Results for crystals of three elements: density of states near the Fermi level and mean nearest-neighbour distance

Calculated density of states near the Fermi level and mean nearest-neighbour distance for 8 crystals of three elements are given in the table. The calculations used PBE+D3(BJ) as implemented in Quantum ESPRESSO 7.5. The mean atomic mass follows from the formula alone and was not calculated.

\begin{tabular}{lrrrr}
\hline
crystal & structure & DOS within 0.2 eV of the Fermi level (states/eV per atom) & mean nearest-neighbour distance (Å) & mean atomic mass (u) \\
\hline
HgSnF6 & P4/mmm & 0.11 & 2.05 & 54.2 \\
Zn2SbBr & R3m & 0.14 & 2.60 & 83.1 \\
Al2PN & P-4m2 & 0.08 & 2.06 & 24.7 \\
HgPBr & Cm & 0.12 & 2.39 & 103.8 \\
Hg2PBr & R3m & 0.13 & 2.58 & 128.0 \\
Ga5Te3S2 & I4/mmm & 0.34 & 2.65 & 79.6 \\
Ga2TeSe2 & R3m & 0.30 & 2.63 & 85.0 \\
CaSi2Ge2 & P-3m1 & 0.26 & 2.58 & 48.3 \\
\hline
\end{tabular}

As a rule, though not without exceptions, a larger mean nearest-neighbour distance goes together with a higher density of states near the Fermi level in this table. This does not hold for Zn2SbBr and CaSi2Ge2. Although the mean nearest-neighbour distance of Zn2SbBr is larger (2.60 Å compared with 2.58 Å), its density of states near the Fermi level is lower (0.14 states/eV per atom compared with 0.26 states/eV per atom).